### Calculated maximum shift of a host atom and outward shift of the neighbours of point defects in crystals that contain tin

For 7 point defects in crystals that contain tin we compute the maximum shift of a host atom and outward shift of the neighbours with GFN1-xTB in tblite 0.8.0. The table gives the values.

| crystal | crystal structure | defect | max. shift of a host atom (Å) | mean outward shift of neighbours (Å) |
|---|---|---|---|---|
| Ge7Sn | R3m | Sn-on-Ge antisite (site 6 of 7), cell of 32 atoms | 0.155 | 0.1 |
| Ge2Sn | P-3m1 | Sn-on-Ge antisite (next to 4 Ge), cell of 24 atoms | 0.169 | 0.1 |
| Si2Ge3Sn | Cm | Sn-on-Si antisite (next to 2 Ge, 1 Si and 1 Sn), cell of 36 atoms | 0.213 | 0.2 |
| Si5Ge5Sn2 | Cm | Sn-on-Si antisite (site 1 of 5), cell of 36 atoms | 0.227 | 0.2 |
| SiGe2Sn | P3m1 | Ge vacancy (site 2 of 4), cell of 31 atoms | 0.484 | 0.0 |
| Si4Sn | Cm | Si vacancy (site 5 of 8), cell of 29 atoms | 1.127 | −0.4 |
| SiGe2Sn3 | P3m1 | Si vacancy, cell of 23 atoms | 1.674 | −0.4 |

The maximum shift of a host atom and the outward shift of the neighbours tend to run in opposite directions: where the maximum shift of a host atom is larger, the outward shift of the neighbours is usually smaller. A comparison of the Sn-on-Si antisite in Si2Ge3Sn and the Sn-on-Ge antisite in Ge7Sn runs against this tendency. The Sn-on-Si antisite in Si2Ge3Sn has the larger maximum shift of a host atom of the two (0.213 Å against 0.155 Å), while its outward shift of the neighbours (0.2 Å) is larger than that of the Sn-on-Ge antisite in Ge7Sn (0.1 Å). The maximum shift of a host atom spans from 0.155 Å for the Sn-on-Ge antisite in Ge7Sn to 1.674 Å for the Si vacancy in SiGe2Sn3.